## Calculated maximum zone-centre phonon frequency without LO shift and density of crystals of space group Pm

For 9 crystals of space group Pm we ran PET-OMat-S calculations in UPET 0.3.1. The table shows the resulting maximum zone-centre phonon frequency without LO shift and density. The mean atomic mass in the table is not a calculated result. It follows directly from the formula.

| crystal | mean atomic mass (u) | max. phonon at Γ, no LO shift (cm⁻¹) | density (g/cm³) |
|---|---|---|---|
| Si7Ge | 33.65 | 496 | 2.691 |
| Al3InP2N2 | 35.72 | 599 | 3.650 |
| CoNi3B4 | 34.78 | 755 | 7.253 |
| GaAuTeS | 106.59 | 316 | 6.206 |
| Co3NiSi3Ge | 49.05 | 403 | 6.659 |
| Co3PdGe4 | 71.72 | 292 | 8.448 |
| Pt3RuSi3Ge | 105.40 | 396 | 11.452 |
| Nb2FeCoS2 | 60.79 | 408 | 6.679 |
| Ni2Pd4SiGe2 | 79.60 | 339 | 9.287 |

If you compare pairs of crystals, the one with the higher mean atomic mass mostly has the lower maximum zone-centre phonon frequency without LO shift. An example that breaks the pattern: Pt3RuSi3Ge (mean atomic mass 105.40 u, maximum zone-centre phonon frequency without LO shift 396 cm⁻¹) and Co3PdGe4 (mean atomic mass 71.72 u, maximum zone-centre phonon frequency without LO shift 292 cm⁻¹). Although the mean atomic mass of Pt3RuSi3Ge is higher, its maximum zone-centre phonon frequency without LO shift is higher. Among these crystals, CoNi3B4 has the highest maximum zone-centre phonon frequency without LO shift (755 cm⁻¹) and Co3PdGe4 the lowest (292 cm⁻¹).